For this exercise we calculated the ionisation energy and electron affinity of 8 sheets that contain selenium with HSE06, using VASP 6.6.1, and collected the results in the table. Keep in mind that the geometries come from a PBE relaxation carried out beforehand.

```
crystal      ionisation energy (eV)  electron affinity (eV)
CdSe                          5.625                   4.410
Bi6Te6SeS2                    5.969                   4.483
Sb2TeSe2                      5.896                   4.710
HfSe2                         6.110                   4.777
Zr2Hf2Se5S3                   6.320                   4.926
ZrSe2                         6.136                   4.940
TiSe2                         6.779                   5.301
ZrHfSnSe6                     6.383                   5.613
```

Compare the ionisation energy with the electron affinity: where one is higher, the other is usually larger too. The tendency does not hold for Bi6Te6SeS2 and Sb2TeSe2. The ionisation energy of Bi6Te6SeS2 is higher, 5.969 eV against 5.896 eV, but its electron affinity, 4.483 eV, is smaller than that of Sb2TeSe2, 4.710 eV. No crystal in the table exceeds TiSe2 in ionisation energy (6.779 eV), and none falls below CdSe (5.625 eV).